On the band gap, volume per atom and formation energy of crystals of space group Cmcm that contain phosphorus

For 7 crystals of space group Cmcm that contain phosphorus, the band gap, volume per atom and formation energy were calculated with LDA using CP2K 2026.2, and the results are given in the following table. The mean atomic mass did not come from the calculations. It was obtained directly from the formula of each crystal.

| crystal | band gap (eV) | mean atomic mass (u) | volume per atom (Å³) | formation energy (eV/atom) |
|---|---|---|---|---|
| ZrP5 | 0.0 | 41.0 | 16.110 | -0.5034 |
| InB2P3 | 0.0 | 38.2 | 17.946 | 0.3209 |
| ScB2P3 | 0.0 | 26.6 | 13.465 | -0.2874 |
| AlB2P3 | 0.4 | 23.6 | 17.201 | 0.1305 |
| CrPO4 | 0.6 | 24.5 | 9.907 | -2.3596 |
| CdAgPO4 | 0.9 | 45.0 | 11.997 | -1.6831 |
| BiPO4 | 3.6 | 50.7 | 13.076 | -2.0949 |

Averaged over the 3 crystals that contain oxygen, the band gap was 1.7 eV, and over the remaining ones 0.1 eV. On the whole, where the band gap was larger, the formation energy was lower. Compared with ZrP5, AlB2P3 had a larger band gap, 0.4 eV against 0.0 eV, and yet a higher formation energy, 0.1305 eV/atom against -0.5034 eV/atom, contrary to the tendency.